For 7 crystals of two elements, the table gives the band gaps as calculated with HSE06@PBE in GPAW. The geometries come from an earlier relaxation with PBE+D3(BJ). The mean atomic mass requires no calculation of the crystal. It follows from the formula alone.

```
crystal       mean atomic mass (u)  band gap (eV)
SnSe2 (Ibam)                 92.22            1.7
SbI3 (R-3)                  125.62            2.6
PI3 (R-3)                   102.92            2.6
SbBr3 (R-3)                  90.37            3.0
Nb2O5 (Pmmn)                 37.97            4.1
SbCl3 (R-3)                  57.03            4.4
BeI2 (Ibam)                  87.60            4.7
```

- With 4.7 eV, BeI2 has the largest band gap of all, while the band gap of SnSe2, 1.7 eV, is the smallest in the table.
- In most cases, where the mean atomic mass is higher, the band gap is smaller.
- BeI2 and Nb2O5 depart from this pattern. The mean atomic mass is higher for BeI2 (87.60 u) than for Nb2O5 (37.97 u), yet the band gap of BeI2, at 4.7 eV, is larger than the 4.1 eV found for Nb2O5.
- One element changing down its group gives the series SbCl3 4.4 eV, SbBr3 3.0 eV, SbI3 2.6 eV, and in it the band gap falls without interruption.